For 10 crystals of space group R-3m that contain hydrogen, the lattice parameter c and volume per atom were calculated with PBE using GPAW 26.7.0, and the results are given in the following table.

```
crystal   c (Å)  volume per atom (Å³)
NaInH4    16.09                  11.6
RbKH2     20.31                  25.1
Cs2HF     21.77                  30.7
LaCeH6    19.09                  10.4
Al3GaH12  15.96                  11.9
HfTiH4    15.38                   8.1
CsRbH2    21.70                  30.4
LaLuH6    18.50                   9.3
BaHfH6    19.68                   9.3
K2HCl     21.04                  27.7
```

The largest lattice parameter c in the table was that of Cs2HF (21.77 Å), and the smallest was that of HfTiH4 (15.38 Å). The volume per atom and the lattice parameter c generally rose together: a larger volume per atom mostly went with a larger lattice parameter c. One exception was Al3GaH12, whose volume per atom of 11.9 Å³ was larger than the 9.3 Å³ of BaHfH6, while its lattice parameter c, 15.96 Å, was smaller than that of BaHfH6, 19.68 Å.

The volumes obtained with PBE were likely slightly larger than measured values, which made the densities slightly too low.